The ionisation energy and minimum direct gap given here for 17 films that contain aluminium are calculated values (PBE, Quantum ESPRESSO 7.5).

| crystal | crystal structure | film | ionisation energy (eV) | minimum direct gap (eV) |
|---|---|---|---|---|
| AlH3(010) | Pnnm | 7.4 Å | 6.95 | 2.943 |
| TaAlO4(001) | C2/m | 18.6 Å | 6.85 | 3.975 |
| Al2O3(0001) | R-3c | 8.8 Å | 6.58 | 4.703 |
| AlInO3(010) | Cc | 9.2 Å | 6.56 | 2.052 |
| Al2GaP3(100) | I-4m2 | 3.9 Å | 5.89 | 2.241 |
| GaAlN2(11-20) | P3m1 | 6.3 Å | 5.83 | 2.173 |
| Al2GaAs2N(100) | Imm2 | 3.8 Å | 5.65 | 2.397 |
| Al4AsP3(11-20) | R3m | 9.8 Å | 5.56 | 1.179 |
| AlGa4P5(010) | Imm2 | 9.7 Å | 5.45 | 1.565 |
| Al3GaAs3P(010) | Cm | 6.0 Å | 5.35 | 0.411 |
| AlGaAg2O4(11-20) | P-3m1 | 7.4 Å | 5.33 | 1.021 |
| Al5Ga5As6P4(11-20) | – | 10 Å, P at the surface | 5.28 | 1.023 |
| AlGa2P2N(100) | Imm2 | 7.3 Å | 5.14 | 0.475 |
| Al2SbP(11-20) | R3m | 8.3 Å | 5.13 | 1.265 |
| InAlN2(11-20) | R3m | 8.3 Å | 5.10 | 0.775 |
| AlGa3InAs5(010) | Cm | 6.2 Å | 5.07 | 0.676 |
| Sc3AlN4(11-20) | R-3m | 6.3 Å | 3.72 | 1.530 |

In general, the ionisation energy is higher where the minimum direct gap is larger. One deviation concerns Sc3AlN4(11-20) and Al3GaAs3P(010): with 1.530 eV against 0.411 eV, Sc3AlN4(11-20) has the larger minimum direct gap, yet its ionisation energy, 3.72 eV, is lower than the 5.35 eV of Al3GaAs3P(010).